Crystals of space group P-3m1 that contain gold, transverse speed of sound, elastic constant C13 and elastic constant C44

The 8 crystals of space group P-3m1 that contain gold in the table are listed with their transverse speed of sound, elastic constant C13 and elastic constant C44. These were obtained from calculations with PET-OMAD-S in UPET 0.3.1.

| crystal | transverse speed of sound (km/s) | C13 (GPa) | C44 (GPa) |
|---|---|---|---|
| CuAuSn2 | 1.664 | 63 | 36.45 |
| InAuPd2 | 1.648 | 128 | 51.87 |
| InAg2Au | 1.586 | 82 | 43.77 |
| CuAuSb2 | 1.543 | 69 | 24.54 |
| InCu2Au | 1.442 | 100 | 41.81 |
| KAu3Se2 | 0.909 | 12 | 11.10 |
| RbAu3Se2 | 0.883 | 11 | 11.09 |
| CsAu3Se2 | 0.815 | 10 | 10.68 |

Crystals with a higher elastic constant C44 mostly have a higher elastic constant C13 as well. An exception: CuAuSn2, with a higher elastic constant C44 than CuAuSb2 (36.45 GPa against 24.54 GPa), has an elastic constant C13 of 63 GPa, which is lower than the 69 GPa of CuAuSb2. Highest value of elastic constant C13: InAuPd2, 128 GPa. Lowest value: CsAu3Se2, 10 GPa. The values KAu3Se2 12 GPa, RbAu3Se2 11 GPa, CsAu3Se2 10 GPa show the elastic constant C13 falling at every step down the group. Averaged over the 3 crystals that contain selenium, the elastic constant C13 is 11 GPa. Averaged over the others, it is 88 GPa.